Mean nearest-neighbour distance and density of states near the Fermi level in crystals of space group P-6m2

For 10 crystals of space group P-6m2, mean nearest-neighbour distance and density of states near the Fermi level were calculated with revPBE, using SIESTA. The table gives the results. Not all of these crystals need be possible to make, and such calculations do not settle it. Some exist only on paper.

```
crystal    mean nearest-neighbour distance (Å)  DOS within 0.2 eV of the Fermi level (states/eV per atom)
Ti4MoN5                                   2.15                                                      0.791
Cr4MoN5                                   2.06                                                      0.739
Cu2TeSe                                   2.69                                                      0.620
W4MoN5                                    2.20                                                      0.586
HfNbN2                                    2.25                                                      0.354
NbVN2                                     2.13                                                      0.318
Al5CuAg4                                  2.77                                                      0.275
Na2CuSbO4                                 2.11                                                      0.260
Na2AgSbO4                                 2.15                                                      0.253
Sc2TiAgN4                                 2.08                                                      0.197
```

2.77 Å for Al5CuAg4 is the largest mean nearest-neighbour distance listed. The smallest is 2.06 Å, for Cr4MoN5. Across these crystals, mean nearest-neighbour distance does not follow density of states near the Fermi level in any clear way.